# Sheets that contain magnesium compared by band gap, ionisation energy and electron affinity

The table lists the band gap, ionisation energy and electron affinity of 7 sheets that contain magnesium, calculated with r2SCAN+D3(BJ) in VASP. A separate method, PBE+D3(BJ), was used to relax the structures first.

```
crystal,form,band gap (eV),ionisation energy (eV),electron affinity (eV)
MgCl2,single layer,7.0,8.626,1.601
Mg2ZnCl6,2 layers,5.6,8.359,2.749
MgBr2,4 layers,5.4,7.660,2.269
MgI2,3 layers,4.2,6.650,2.463
MgZnH4O4,2 layers,3.3,4.106,0.834
Mg2SnBr6,2 layers,3.1,6.451,3.392
MgSn2O3,2 layers,1.3,5.096,3.757
```

Where the band gap is larger, the ionisation energy tends to be higher as well. The tendency does not hold for MgZnH4O4 against Mg2SnBr6. With a band gap of 3.3 eV against 3.1 eV, MgZnH4O4 still has an ionisation energy of 4.106 eV, which is lower than the 6.451 eV of Mg2SnBr6. At 7.0 eV, the band gap of MgCl2 is the largest. At 1.3 eV, that of MgSn2O3 is the smallest.